Results for crystals of space group P4/mmm that contain molybdenum: volume per atom and density

Calculations with MACE-MPA-0 in MACE yield the volume per atom and density of 10 crystals of space group P4/mmm that contain molybdenum, which the table collects. Only the mean atomic mass comes from the formula. It is not an outcome of the calculations.

| crystal | mean atomic mass (u) | volume per atom (Å³) | density (g/cm³) |
|---|---|---|---|
| CrMoN2 | 43.99 | 9.555 | 7.6 |
| TiMoC2 | 41.96 | 10.285 | 6.8 |
| HfMoN2 | 75.61 | 11.106 | 11.3 |
| HfMoC2 | 74.62 | 11.403 | 10.9 |
| ZrMoC2 | 52.80 | 11.639 | 7.5 |
| NiMoSi2 | 52.70 | 12.642 | 6.9 |
| WMoSi4 | 65.36 | 13.528 | 8.0 |
| W5Mo3 | 150.88 | 15.887 | 15.8 |
| Nb5Mo3 | 94.05 | 17.159 | 9.1 |
| Ta3Mo | 159.70 | 17.476 | 15.2 |

The largest volume per atom in the table belongs to Ta3Mo, the smallest volume per atom to CrMoN2. A higher mean atomic mass is, for the most part, accompanied by a larger volume per atom. HfMoN2 and NiMoSi2 go against this tendency: HfMoN2 has the higher mean atomic mass of the two (75.61 u against 52.70 u), yet its volume per atom, 11.106 Å³, is smaller than that of NiMoSi2, 12.642 Å³. For TiMoC2 10.285 Å³, ZrMoC2 11.639 Å³, HfMoC2 11.403 Å³, the volume per atom does not move steadily up or down as the changing element descends the group. Taking the 3 crystals that contain carbon as a group, their mean volume per atom is 11.109 Å³, against 13.908 Å³ for all others.